The table below lists the minimum direct gaps of 8 crystals that contain tin, as calculated with WC in GPAW. The geometries were not relaxed in the present calculations. They had been relaxed earlier with PBE. The mean atomic mass listed in the table is not a result of the calculations but follows directly from the chemical formula.

```
crystal	structure	minimum direct gap (eV)	mean atomic mass (u)
SnS2	Fd-3m	1.17	60.9
Ti2SnPbO6	P4/mmm	1.29	51.8
SrSnO3	cubic perovskite	1.71	50.9
TiSnPb2O6	P4/mmm	1.82	67.7
ZrSnPb2O6	P4/mmm	2.27	72.0
HfSnPb2O6	P4/mmm	2.33	80.8
SnSiO4	R-3m	2.58	35.1
CdSi2SnO7	C2	2.70	36.3
```

The minimum direct gap ranges from 1.17 eV for SnS2 to 2.70 eV for CdSi2SnO7. For these crystals, mean atomic mass and minimum direct gap appear to vary independently of each other. Along TiSnPb2O6 1.82 eV, ZrSnPb2O6 2.27 eV, HfSnPb2O6 2.33 eV, where a single element descends its group, each step brings an increase in the minimum direct gap.

Calculations of this type do not indicate whether each of these crystals can be synthesised. Some are known only on paper.